Crystals of the Cu3Au type that contain nickel compared by lattice parameter a, Fermi velocity and density

Below are the lattice parameter a, Fermi velocity and density of 11 crystals of the Cu3Au type that contain nickel, all calculated in GPAW 26.7.0 at the LDA level.

```
crystal  a (Å)  mean Fermi velocity (×10⁵ m/s)  density (g/cm³)
Cd3Ni     4.02                           8.787           10.090
Mg3Ni     4.04                           7.653            3.325
NiW3      3.83                           5.679           18.038
NiMo3     3.80                           5.355           10.516
Ni3Sb     3.64                           2.819           10.276
GaNi3     3.50                           2.259            9.560
Ni3Au     3.61                           2.176           13.134
MnNi3     3.46                           2.162            9.292
TiNi3     3.52                           2.007            8.524
Ni3Sn     3.63                           1.598           10.206
ZrNi3     3.66                           1.259            9.088
```

Mg3Ni has the largest lattice parameter a in the table, 4.04 Å, and MnNi3 the smallest, 3.46 Å. The lattice parameter a mostly rises with the Fermi velocity: a higher Fermi velocity tends to come with a larger lattice parameter a. The trend fails for GaNi3 against ZrNi3. With the higher Fermi velocity (2.259 ×10⁵ m/s against 1.259 ×10⁵ m/s), GaNi3 has the smaller lattice parameter a (3.50 Å against 3.66 Å).